## Results for films with (10-10) faces: density of states near the Fermi level and work function

This table summarises the density of states near the Fermi level and work function of 9 films with (10-10) faces. Each value comes from an r2SCAN calculation run in VASP 6.6.1. Structural relaxation was carried out separately, using PBE, before the properties were calculated.

\begin{tabular}{lrrrr}
\hline
crystal & crystal structure & film & DOS within 0.2 eV of the Fermi level (states/eV per atom) & work function (eV) \\
\hline
NiS(10-10) & NiAs type & 14.9 Å & 0.679 & 5.510 \\
NiSb(10-10) & NiAs type & 3.4 Å & 1.082 & 5.051 \\
Co(10-10) & P6\_3/mmc & 6.5 Å & 0.941 & 4.881 \\
NiRu(10-10) & R-3m & 5.3 Å & 1.852 & 4.728 \\
NiAuSn2(10-10) & P-3m1 & 10.9 Å & 0.573 & 4.480 \\
Ta2NbN3(10-10) & P-62c & 4.5 Å & 0.708 & 4.442 \\
TaW2(10-10) & P-3m1 & 7.9 Å & 0.903 & 4.305 \\
ZrAlNi(10-10) & P-62m & 6.0 Å & 0.803 & 3.635 \\
YMgTl(10-10) & P-62m & 6.5 Å & 1.097 & 3.264 \\
\hline
\end{tabular}

NiS(10-10) tops the table for work function with 5.510 eV, while YMgTl(10-10) comes last with 3.264 eV. No clear trend links the work function to the density of states near the Fermi level across this set.